## Arsenic-doped crystals, distance to the site's neighbours and change in volume per atom

This entry collects 15 arsenic-doped crystals. For each one I list the distance to the site's neighbours and change in volume per atom, calculated in the unnamed code at the PBE+D3(BJ) level.

| crystal | crystal structure | defect | mean distance to neighbours (Å) | change in volume (%) |
|---|---|---|---|---|
| Ga4TeSe3 | P3m1 | As-doped, +2.4% biaxial strain in the (0001) plane, cell of 32 atoms | 2.457 | -1.11 |
| MoSeS | R3m | As-doped, −3% biaxial strain in the (0001) plane, cell of 36 atoms | 2.515 | -1.51 |
| W3MoS8 | Pmm2 | As-doped, cell of 24 atoms | 2.528 | -0.22 |
| WSe2 | P6_3/mmc | As-doped, −0.5% biaxial strain in the (0001) plane, cell of 24 atoms | 2.534 | -1.12 |
| ZrTiSe2S2 | P3m1 | As-doped, cell of 24 atoms | 2.543 | -0.31 |
| Nb2W2Se3S5 | P3m1 | As-doped, cell of 36 atoms | 2.583 | 0.08 |
| Ti3SeS5 | P3m1 | As-doped, cell of 36 atoms | 2.585 | -0.34 |
| GaIn3Se2S2 | P3m1 | As-doped, cell of 32 atoms | 2.589 | -0.08 |
| InTe | R3m | As-doped, cell of 28 atoms | 2.635 | -2.09 |
| ZrHfSe2S2 | P3m1 | As-doped, +2.4% biaxial strain in the (0001) plane, cell of 24 atoms | 2.658 | -0.95 |
| Hf2SnSe6 | P-3m1 | As-doped, cell of 36 atoms | 2.664 | -1.31 |
| PtSnSeS3 | P3m1 | As-doped, −0.8% biaxial strain in the (0001) plane, cell of 24 atoms | 2.709 | 0.79 |
| ZrSn2SeS5 | P3m1 | As-doped, cell of 36 atoms | 2.724 | -0.16 |
| Bi2TeI | R-3m | As-doped, cell of 32 atoms | 2.851 | -1.92 |
| Sb4Te3Se3 | Pm | As-doped, cell of 40 atoms | 2.961 | -1.84 |

As-doped PtSnSeS3 has the largest change in volume per atom in the table (0.79 %), and As-doped InTe has the smallest change in volume per atom (-2.09 %). I checked whether the distance to the site's neighbours tracks the change in volume per atom, and in this set it does not in any clear way. Mean change in volume per atom: -1.74 % over the 4 crystals that contain tellurium, -0.47 % over all others.